### Computed surface energy and mean nearest-neighbour distance of films with (11-20) faces that contain phosphorus

Here are 13 films with (11-20) faces that contain phosphorus with their surface energy and mean nearest-neighbour distance. None of these numbers were measured. They come from PET-OMAD-S calculations run in UPET 0.3.1.

```
crystal	crystal structure	film	surface energy (J/m²)	mean nearest-neighbour distance (Å)
Ga2AsP(11-20)	P3m1	7.8 Å	0.67	2.3609
Al3In2P5(11-20)	R3m	6.0 Å	0.88	2.3936
Al2Ga3P5(11-20)	R3m	5.8 Å	0.98	2.3304
Al4GaAs4P(11-20)	R3m	4.0 Å	0.68	2.3765
AlBPN(11-20)	P3m1	11.1 Å	1.44	1.7235
Mg2PBr(11-20)	R3m	4.2 Å	0.38	2.4343
B3SbP2(11-20)	P3m1	5.1 Å	1.44	1.9523
In3SbP2(11-20)	P3m1	4.3 Å	0.45	2.5486
CdGeAsP(11-20)	R3m	4.1 Å	0.44	2.3378
AlInP2(11-20)	R3m	4.1 Å	0.69	2.3543
Al3GaPN3(11-20)	P3m1	6.6 Å	1.10	1.9006
In3P2N(11-20)	P3m1	3.9 Å	0.49	2.2772
ZnIn4P4S(11-20)	R3m	4.1 Å	0.54	2.4170
```

Similar mean nearest-neighbour distance does not mean similar surface energy. Al2Ga3P5(11-20) and CdGeAsP(11-20) show this, with a mean nearest-neighbour distance of 2.3304 Å and 2.3378 Å but a surface energy of 0.98 J/m² and 0.44 J/m². As a rule, the surface energy goes down as the mean nearest-neighbour distance goes up. It is a tendency, not a law.

Al3In2P5(11-20) and In3P2N(11-20) go against the trend. The mean nearest-neighbour distance is 2.3936 Å for Al3In2P5(11-20) and 2.2772 Å for In3P2N(11-20). But the surface energy is 0.88 J/m² for Al3In2P5(11-20) and 0.49 J/m² for In3P2N(11-20), so it is higher for Al3In2P5(11-20). 6 crystals in the table contain aluminium. Their mean surface energy is 0.96 J/m². For the rest, it is 0.63 J/m².